Crystals that contain niobium: Poisson's ratio, mean nearest-neighbour distance, elastic constant C44 and density

This table gives calculated values of the Poisson's ratio, mean nearest-neighbour distance, elastic constant C44 and density for 10 crystals that contain niobium. The calculations were carried out with MACE-MPA-0 in MACE.

```
crystal,Poisson's ratio,mean nearest-neighbour distance (Å),C44 (GPa),density (g/cm³)
NbMnN (I-4m2),0.23,2.092,76.0,7.201
ZrHf2Nb3N6 (P3m1),0.34,2.226,149.4,9.829
HfNbO4 (R-3m),0.35,2.187,154.7,8.620
TaNbN (P3m1),0.40,2.168,33.9,11.917
NbAlCoRh (P4mm),0.31,2.562,91.8,8.356
NbN (WC type),0.31,2.234,138.1,8.133
NbCrSiC (P4/mmm),0.31,2.260,9.0,6.164
NbMoSiC (P3m1),0.36,2.308,80.3,7.301
Ba2HfNbO6 (P4/mmm),0.28,2.259,68.0,7.288
HfNb3N4 (Pm-3m),0.39,2.239,28.9,9.495
```

As a rule, though not without exceptions, the crystals whose Poisson's ratio is higher are also those whose density is higher. A case that does not fit is that of NbCrSiC and Ba2HfNbO6. The Poisson's ratio is 0.31 for NbCrSiC and 0.28 for Ba2HfNbO6, and the density is 6.164 g/cm³ and 7.288 g/cm³, so the crystal with the higher Poisson's ratio here has the lower density. NbMoSiC and ZrHf2Nb3N6 also do not follow the tendency. Of the two, NbMoSiC has the higher Poisson's ratio, 0.36 against 0.34. Its density, however, is lower, at 7.301 g/cm³ against 9.829 g/cm³ for ZrHf2Nb3N6. In this set, TaNbN stands at the top in Poisson's ratio, with 0.40, and NbMnN at the bottom, with 0.23.